## Calculated values of formation energy, density and maximum zone-centre phonon frequency without LO shift for crystals that contain zirconium

In the table that follows, 10 crystals that contain zirconium are listed together with their formation energy, density and maximum zone-centre phonon frequency without LO shift. These values were not measured but calculated, with LDA in the unnamed plane-wave code.

```
crystal	structure	formation energy (eV/atom)	density (g/cm³)	max. phonon at Γ, no LO shift (cm⁻¹)
ZrPCl	P3m1	-1.2421	3.964	362.25
ZrRuSiN	R3m	-0.6020	7.118	451.31
Sr2ZrHfO6	I4/m	-3.6773	6.795	827.31
BaSrZr2O6	R3m	-3.6259	5.954	842.34
ZrHfC	Pmn2_1	-0.6383	9.755	629.48
ZrNb3O8	Cmmm	-3.0495	5.878	648.65
ZrTiSi2	Cmmm	-0.6021	5.236	356.90
Zr3GeO8	P4/mmm	-3.1251	6.418	693.36
ZrMoSiN	R3m	-0.7900	6.944	580.13
ZrWSiN	R3m	-0.6663	9.591	582.84
```

- The formation energy and the maximum zone-centre phonon frequency without LO shift largely ran against each other: a higher formation energy usually came with a lower maximum zone-centre phonon frequency without LO shift.
- An exception was found in ZrHfC and ZrPCl. Although the formation energy was higher for ZrHfC (-0.6383 eV/atom) than for ZrPCl (-1.2421 eV/atom), the maximum zone-centre phonon frequency without LO shift of ZrHfC was higher: 629.48 cm⁻¹ against 362.25 cm⁻¹.
- The values of the maximum zone-centre phonon frequency without LO shift spanned the range between ZrTiSi2, with 356.90 cm⁻¹, and BaSrZr2O6, with 842.34 cm⁻¹.